## Density of states near the Fermi level, density and volume per atom computed for crystals that contain molybdenum

Below are calculated values of the density of states near the Fermi level, density and volume per atom for 10 crystals that contain molybdenum, obtained with r2SCAN in GPAW.

```
crystal,structure,DOS within 0.2 eV of the Fermi level (states/eV per atom),density (g/cm³),volume per atom (Å³)
Al2NiMo,Heusler,0.77,6.43,13.471
VMoAs2,P3m1,0.63,7.86,15.682
WMoAs2P2,Cm,0.17,8.52,15.963
AgMo,Pmma,0.77,10.40,16.267
Nb3Ru4Mo,Pmmm,1.06,10.36,15.600
RuMo2Si6,P-3m1,0.52,5.54,15.370
AgMo,Cmme,0.55,10.23,16.538
WMo,R3,0.43,14.47,16.049
TiNbMo2,Imm2,0.83,8.46,16.328
Hf2TiMoN4,P4mm,0.48,10.63,10.876
```

The density does not follow the volume per atom in any evident way here. The density follows from the mean atomic mass and the volume per atom: dividing the mass in u by the volume in Å³ and multiplying by 1.6605 gives g/cm³.